### Crystals of three elements, calculated volume per atom, refractive index and effective electron mass

The table lists the volume per atom, refractive index and effective electron mass of 10 crystals of three elements, as calculated with r2SCAN in the unnamed code.

| crystal | volume per atom (Å³) | long-wavelength refractive index | electron mass (mₑ) |
|---|---|---|---|
| Cs3Bi2Br9 (P-3m1) | 39.70 | 1.92 | 0.4 |
| Cs4Au6S5 (P31m) | 33.44 | 2.03 | 0.7 |
| CsInS2 (I4/mcm) | 30.68 | 2.07 | 0.3 |
| CaMg3Se4 (Cm) | 28.38 | 2.03 | 0.2 |
| Y2Si2S7 (C2/m) | 24.47 | 2.33 | 0.4 |
| Tl2SiF6 (Fm-3m) | 16.71 | 1.59 | 0.5 |
| Nb2MoO8 (Cmm2) | 14.01 | 2.33 | 1.5 |
| Ge2SnN4 (Pm) | 13.60 | 2.31 | 0.2 |
| InAlN2 (P3m1) | 12.93 | 2.37 | 0.2 |
| HfTi3O8 (P-42m) | 10.11 | 2.53 | 2.2 |

In this table, refractive index and effective electron mass do not appear to be related in any clear way. A nearly equal refractive index (2.33 and 2.31) does not imply a similar effective electron mass, as is seen for Nb2MoO8 and Ge2SnN4, with 1.5 mₑ and 0.2 mₑ.